Here we have 11 crystals of four elements, and for each one the table lists the band gap and density, all calculated with HSE06 in the unnamed code.

| crystal | structure | band gap (eV) | density (g/cm³) |
|---|---|---|---|
| Al3CuP2Se2 | P-4m2 | 1.93 | 3.6 |
| Sr2ZnAsP | Cmc2_1 | 1.23 | 4.4 |
| Sr4Ca2Li3Pt3 | P1 | 0.00 | 4.5 |
| ZnAlSbSe | R3m | 0.97 | 4.6 |
| Al2Ag2TeSe3 | C2 | 2.17 | 5.0 |
| AlIn3As3N | P3m1 | 0.00 | 5.4 |
| In2Cu2Te3S | C2 | 1.02 | 5.7 |
| Sr2AgSbO6 | I4/m | 2.23 | 6.2 |
| In2CuBiSe2 | I-4m2 | 0.00 | 6.3 |
| Lu3Si5N9O | Pbcm | 4.06 | 6.4 |
| Nb3V3CoRh | R3 | 0.00 | 8.5 |

Knowing the density of one of these crystals wouldn't let us guess its band gap with any confidence. The 4 crystals that contain aluminium have a mean density of 4.7 g/cm³, and the rest a mean of 6.0 g/cm³.